Point defects in crystals that contain molybdenum: calculated maximum gap near the Fermi level, defect formation energy and outward shift of the neighbours

In this example we computed the maximum gap near the Fermi level, defect formation energy and outward shift of the neighbours of 14 point defects in crystals that contain molybdenum. Every calculation used PBE+D3(BJ) and was run in VASP.

| crystal | crystal structure | defect | max. gap near the Fermi level (eV) | defect formation energy (eV) | mean outward shift of neighbours (Å) |
|---|---|---|---|---|---|
| WMoSe4 | P-6m2 | Mo-on-W antisite, +3% biaxial strain in the (0001) plane, cell of 24 atoms | 0.6 | -0.4 | -0.001 |
| W3MoSe6S2 | P3m1 | Mo-on-W antisite (site 3 of 3), cell of 36 atoms | 0.6 | -0.3 | -0.002 |
| W3MoS8 | Pmm2 | Mo-on-W antisite (site 1 of 3), cell of 24 atoms | 0.8 | -0.2 | -0.002 |
| WMo3Se8 | Pmm2 | W-on-Mo antisite (site 1 of 3), cell of 24 atoms | 0.8 | 0.4 | 0.003 |
| Mo2TeSeS2 | P3m1 | Se-on-S antisite (site 1 of 2), −3% biaxial strain in the (0001) plane, cell of 24 atoms | 0.5 | 0.6 | 0.026 |
| Mo4TeSe7 | P3m1 | Te-on-Se antisite (site 1 of 7), cell of 36 atoms | 0.4 | 0.7 | 0.066 |
| Mo4Te3S5 | Cm | Te-on-S antisite (site 5 of 5), cell of 24 atoms | 0.6 | 1.1 | 0.076 |
| MoS2 | R3m | S vacancy (site 2 of 2), +1.5% biaxial strain in the (0001) plane, cell of 35 atoms | 0.3 | 1.8 | -0.008 |
| MoSeS | P3m1 | Se vacancy (site 1 of 4), cell of 35 atoms | 0.2 | 2.8 | -0.030 |
| WMo3Se4S4 | P3m1 | Se vacancy (site 3 of 4), cell of 35 atoms | 0.4 | 2.9 | -0.058 |
| WMoS4 | P-6m2 | S vacancy (next to 3 Mo), −3% biaxial strain in the (0001) plane, cell of 23 atoms | 0.4 | 2.9 | -0.030 |
| W2Mo2Se7S | P3m1 | Se vacancy (site 4 of 7), cell of 35 atoms | 0.6 | 3.1 | -0.080 |
| MoTeSe | P-6m2 | Se-on-Mo antisite (next to 6 Se), cell of 24 atoms | 0.3 | 4.3 | 0.104 |
| WMoSe3S | P3m1 | Se-on-W antisite, −2% biaxial strain in the (0001) plane, cell of 24 atoms | 0.4 | 5.7 | 0.070 |

- Of all the crystals, the Se-on-Mo antisite in MoTeSe had the largest outward shift of the neighbours (0.104 Å), while the Se vacancy in W2Mo2Se7S had the smallest (-0.080 Å).
- We looked for a trend between the defect formation energy and the outward shift of the neighbours and did not find one in this table.
- Averaged over the 4 crystals that contain tellurium, the outward shift of the neighbours was 0.068 Å. Averaged over the others, it was -0.014 Å.

Each defect was neutral, and each defect energy was taken relative to the pure elements with which atoms were exchanged.